Listed below are 15 films that contain aluminium together with their surface energy, electron affinity and ionisation energy. All values were obtained from PBEsol calculations performed in PySCF 2.15.1.

```
crystal,crystal structure,film,surface energy (J/m²),electron affinity (eV),ionisation energy (eV)
AlN(110),zinc blende,7.7 Å,2.44,3.170,5.49
Al2TeC(11-20),R3m,3.6 Å,0.55,3.565,4.96
Al5SbAs4(100),I-4m2,4.1 Å,0.62,3.650,4.97
Al2InSbAs2(010),Imm2,4.2 Å,0.53,3.686,4.64
InAlSb2(11-20),R3m,4.5 Å,0.43,3.722,4.93
AlGaPN(11-20),P3m1,6.9 Å,0.48,3.772,5.27
Al3Sb2P(100),Cmc2_1,12.5 Å,0.60,3.950,5.09
Al2CS(11-20),R3m,6.9 Å,1.34,3.963,5.01
AlP(10-10),wurtzite,16.7 Å,0.89,4.006,5.74
Al2SbP(11-20),P3m1,10.2 Å,0.53,4.162,5.01
AlSb(110),zinc blende,19.6 Å,0.62,4.268,4.76
Al3SbAs2(010),Imm2,12.4 Å,0.80,4.269,4.70
AlB2Sb2As(11-20),P3m1,7.6 Å,0.95,4.417,4.81
AlBAs2(11-20),R3m,9.2 Å,0.62,4.441,4.77
Al2InAs3(100),I-4m2,6.2 Å,0.74,5.028,5.15
```

Values of the surface energy lie between 0.43 J/m², for InAlSb2(11-20), and 2.44 J/m², for AlN(110). No systematic connection between the surface energy and the electron affinity is apparent in these data.